# Sheets that contain sulfur, mean nearest-neighbour distance and in-plane Young's modulus

Table of mean nearest-neighbour distance and in-plane Young's modulus, calculated with r2SCAN+D3(BJ)-ATM in the unnamed code, covering 6 sheets that contain sulfur.

| crystal | mean nearest-neighbour distance (Å) | in-plane Young's modulus (N/m) |
|---|---|---|
| MoTeS | 2.5228 | 103 |
| TiTeS | 2.5296 | 60 |
| SnS2 | 2.5700 | 76 |
| SnSeS | 2.6199 | 70 |
| HfTeS | 2.6585 | 67 |
| SnTeS | 2.7257 | 33 |

Of all entries, SnTeS shows the largest mean nearest-neighbour distance (2.7257 Å) and MoTeS the smallest (2.5228 Å). Where the in-plane Young's modulus is higher, the mean nearest-neighbour distance tends to be smaller. Against the trend, SnSeS has a mean nearest-neighbour distance of 2.6199 Å, larger than the 2.5296 Å of TiTeS, even though its in-plane Young's modulus of 70 N/m is higher than the 60 N/m of TiTeS.